I ran PET-OMat-S calculations in UPET for 9 crystals of space group I-4m2, and the table collects the resulting density, formation energy and mean nearest-neighbour distance. Unlike the other columns, the mean atomic mass does not depend on the calculations. It is given by the formula.

| crystal | mean atomic mass (u) | density (g/cm³) | formation energy (eV/atom) | mean nearest-neighbour distance (Å) |
|---|---|---|---|---|
| CoPtB2 | 68.9 | 12.2 | -0.0712 | 2.0050 |
| Al3P2N | 26.2 | 2.6 | -0.6781 | 2.1779 |
| NbWCN | 75.7 | 11.7 | -0.2491 | 2.1860 |
| Mg2TaBiN4 | 61.8 | 8.3 | -0.4285 | 2.2079 |
| Be2Cd3TeS4 | 61.1 | 4.5 | -0.6213 | 2.3744 |
| MgZn2S3 | 41.9 | 3.3 | -1.0108 | 2.3822 |
| Zn4CdSe5 | 76.9 | 5.1 | -0.6858 | 2.5092 |
| CaLiGaP2 | 35.7 | 3.2 | -0.7230 | 2.6018 |
| KLiZnS2 | 35.1 | 2.8 | -1.1426 | 2.6134 |

On the whole, the mean atomic mass rises along with the density: where the density is higher, the mean atomic mass is usually higher too. CoPtB2 goes against this. Its density is higher than that of Zn4CdSe5 (12.2 g/cm³ against 5.1 g/cm³), yet its mean atomic mass is lower (68.9 u against 76.9 u). The volume per atom explains why Zn4CdSe5 is less dense than CoPtB2 despite its heavier atoms. In Zn4CdSe5 it is 24.80 Å³, in CoPtB2 it is 9.41 Å³, and density is mean atomic mass divided by that volume.